The table lists the change in volume per atom and distance to the site's neighbours of 13 point defects in crystals that contain zinc, calculated with PET-MAD-S 1.6 in UPET.

| crystal | crystal structure | defect | change in volume (%) | mean distance to neighbours (Å) |
|---|---|---|---|---|
| BaZn2 | Imma | La-doped, cell of 24 atoms | -10.234 | 3.6525 |
| ZnCu2SiTe4 | I-42m | As-doped, cell of 32 atoms | -1.614 | 2.3708 |
| Zn2Cd4Te3Se3 | Cm | 12.5% Al | -1.272 | 2.5117 |
| Zn2TeSe | R3m | As-doped, cell of 28 atoms | -0.151 | 2.4022 |
| CdZnS2 | P3m1 | In-doped, cell of 32 atoms | 0.075 | 2.4760 |
| Zn5CdS6 | P3m1 | P-doped, cell of 36 atoms | 0.164 | 2.3384 |
| Zn2Cd2SeS3 | Pm | 12.5% In | 0.370 | 2.5163 |
| ZnHg3Te4 | P-43m | Bi-doped, cell of 32 atoms | 0.473 | 2.7767 |
| ZnAs | Pbca | 12.5% Ga | 0.728 | 2.5889 |
| Zn2PBr | P3m1 | Si-doped, cell of 36 atoms | 0.810 | 2.3320 |
| LiZn | Fd-3m | Cd-doped, cell of 32 atoms | 1.900 | 2.7401 |
| ZnCdHgTe3 | P3m1 | Bi-doped, −2.4% biaxial strain in the (0001) plane, cell of 24 atoms | 2.752 | 3.0120 |
| Mg3ZnS4 | Pm-3m | 16.7% In | 2.755 | 2.6362 |

The change in volume per atom ranges from -10.234 % for La-doped BaZn2 to 2.755 % for Mg3ZnS4 with 16.7% In. In these crystals, the change in volume per atom and the distance to the site's neighbours do not appear to be related in any clear way.